For 6 crystals of space group P3m1, the table gives the minimum direct gap and elastic constant C12. These values come from calculations with LDA, carried out in the unnamed code.

\begin{tabular}{lrr}
\hline
crystal & minimum direct gap (eV) & C12 (GPa) \\
\hline
TiSiC2 & 1.053 & 121.83 \\
MgZnO2 & 1.834 & 125.18 \\
ScGa2N3 & 2.376 & 123.07 \\
Zn5CdTe6 & 0.959 & 39.51 \\
Zn5CdS6 & 1.604 & 61.70 \\
Zn5CdSe6 & 0.842 & 52.04 \\
\hline
\end{tabular}

No crystal in the table exceeds MgZnO2 in elastic constant C12, which reaches 125.18 GPa there, and none falls below Zn5CdTe6, at 39.51 GPa. As a rule, though not a strict one, the crystals with a higher elastic constant C12 are also those with a larger minimum direct gap. The tendency does not always hold. For TiSiC2 the elastic constant C12 is 121.83 GPa, for Zn5CdS6 it is 61.70 GPa. The minimum direct gap of TiSiC2 is 1.053 eV, which is smaller than the 1.604 eV of Zn5CdS6. Compare TiSiC2 with ScGa2N3. The elastic constant C12 is almost equal (121.83 GPa against 123.07 GPa), while the minimum direct gap is 1.053 eV for the one and 2.376 eV for the other.